## Effective electron mass and band gap of crystals of space group I-4 that contain nitrogen

This table presents the effective electron mass and band gap of 7 crystals of space group I-4 that contain nitrogen. The values were computed with PBEsol using GPAW. The mean atomic mass is obtained from the formula, not from the computational results.

```json
[
  {"crystal": "Ge5SnN8", "electron mass (mₑ)": 0.18, "mean atomic mass (u)": 42, "band gap (eV)": 1.376},
  {"crystal": "HfGe5N8", "electron mass (mₑ)": 0.23, "mean atomic mass (u)": 47, "band gap (eV)": 1.493},
  {"crystal": "Mg2SiSnN4", "electron mass (mₑ)": 0.26, "mean atomic mass (u)": 31, "band gap (eV)": 2.107},
  {"crystal": "Na2SbPN4", "electron mass (mₑ)": 0.39, "mean atomic mass (u)": 32, "band gap (eV)": 2.373},
  {"crystal": "HfSi4GeN8", "electron mass (mₑ)": 0.51, "mean atomic mass (u)": 34, "band gap (eV)": 2.407},
  {"crystal": "Ca2TiGeN4", "electron mass (mₑ)": 1.01, "mean atomic mass (u)": 32, "band gap (eV)": 2.776},
  {"crystal": "ZnCdC4S4N4", "electron mass (mₑ)": 2.53, "mean atomic mass (u)": 29, "band gap (eV)": 3.528}
]
```

Sorting the table by effective electron mass or by band gap gives the same order without exception.